**Band gap and effective electron mass for crystals of four elements**

I calculated the band gap and effective electron mass of 8 crystals of four elements with PBEsol+D3(BJ), using Quantum ESPRESSO 7.5, and put the results in the table below. I took the crystal structures from an earlier relaxation with PBEsol and did not relax them again. The mean atomic mass column comes straight from the chemical formula, not from the calculations.

```
crystal,structure,band gap (eV),electron mass (mₑ),mean atomic mass (u)
ZnCd3Se2S2,Cmm2,0.79,0.087,78.08
MgCd3Se2S2,Cmm2,1.15,0.124,72.95
AlGaInP3,P3m1,1.07,0.125,50.74
BeCd3Se2S2,Cmm2,1.23,0.137,71.04
Mg4Te2SeS,Cm,1.79,0.212,57.93
Li4Mg4As3P,P-43m,1.22,0.294,31.73
Li4Mg4AsP3,P-43m,1.22,0.298,24.40
Mg3ZnSi2O8,P-3m1,4.03,0.387,23.03
```

Crystals with a larger band gap mostly have a larger effective electron mass as well, though not in every case. One case that doesn't fit is Mg4Te2SeS compared with Li4Mg4AsP3. The band gap of Mg4Te2SeS is 1.79 eV and that of Li4Mg4AsP3 is 1.22 eV, but the effective electron mass of Mg4Te2SeS (0.212 mₑ) is smaller than the 0.298 mₑ of Li4Mg4AsP3.

Mg3ZnSi2O8 has the largest band gap in the table at 4.03 eV, and ZnCd3Se2S2 has the smallest band gap at 0.79 eV. The band gap of BeCd3Se2S2 (1.23 eV) is very close to that of Li4Mg4AsP3 (1.22 eV). Their effective electron mass is not: I get 0.137 mₑ and 0.298 mₑ.